**Elastic constant C44 and transverse speed of sound of crystals of space group Pm-3m**

For 9 crystals of space group Pm-3m, we calculated the elastic constant C44 and transverse speed of sound with PBE, running the unnamed code. Here is what came out.

| crystal | C44 (GPa) | transverse speed of sound (km/s) |
|---|---|---|
| SrEu3O4 | 56.02 | 2.85 |
| Fe4C | 28.17 | 2.53 |
| Eu3CoO4 | 45.31 | 2.63 |
| Eu3CdO4 | 44.54 | 2.44 |
| Ge4Se3S | 31.73 | 2.94 |
| BaEu3O4 | 47.41 | 2.61 |
| Hf3InN4 | 85.11 | 3.01 |
| SrCd3O4 | 50.60 | 2.70 |
| Cr3InN4 | 123.96 | 4.29 |

The transverse speed of sound ranges from 2.44 km/s for Eu3CdO4 up to 4.29 km/s for Cr3InN4. As a rough rule here, the higher the elastic constant C44, the higher the transverse speed of sound. BaEu3O4 and Ge4Se3S go against this. The elastic constant C44 of BaEu3O4 is higher (47.41 GPa versus 31.73 GPa), but its transverse speed of sound, 2.61 km/s, is lower than the 2.94 km/s of Ge4Se3S. The 5 crystals that contain oxygen have a mean transverse speed of sound of 2.65 km/s, compared with 3.19 km/s for the rest.